Calculated outward shift of the neighbours, maximum atomic spin moment, gap between filled and empty levels and maximum shift of a host atom of point defects in crystals that contain lithium

Calculations with PBE in VASP 6.6.1 gave the outward shift of the neighbours, maximum atomic spin moment, gap between filled and empty levels and maximum shift of a host atom of 6 point defects in crystals that contain lithium, which are listed in the table.

```
crystal,crystal structure,defect,mean outward shift of neighbours (Å),max. spin moment of an atom (μB),gap between filled and empty levels (eV),max. shift of a host atom (Å)
LiNbO3,R3c,"Li-on-Nb antisite, cell of 40 atoms",0.1,0.8,0.000,0.22
Li2CuO2,Immm,"Li-on-Cu antisite, cell of 25 atoms",0.0,0.5,0.000,0.08
LiYO2,P2_1/c,"Li-on-Y antisite, cell of 32 atoms",0.1,0.3,0.000,0.49
LiTaO3,R3c,"Ta-on-Li antisite, cell of 40 atoms",0.0,0.7,0.141,0.18
Li3PO4,Pmn2_1,"P vacancy, cell of 31 atoms",-0.1,1.1,0.900,0.36
LiPF6,R-3,"F vacancy, +3% biaxial strain in the (0001) plane, cell of 31 atoms",0.0,0.3,1.808,0.23
```

Crystals with a larger gap between filled and empty levels mostly had a smaller outward shift of the neighbours. The F vacancy in LiPF6 (gap between filled and empty levels 1.808 eV, outward shift of the neighbours 0.0 Å) and the P vacancy in Li3PO4 (gap between filled and empty levels 0.900 eV, outward shift of the neighbours -0.1 Å) did not fit: the crystal with the larger gap between filled and empty levels had the larger outward shift of the neighbours.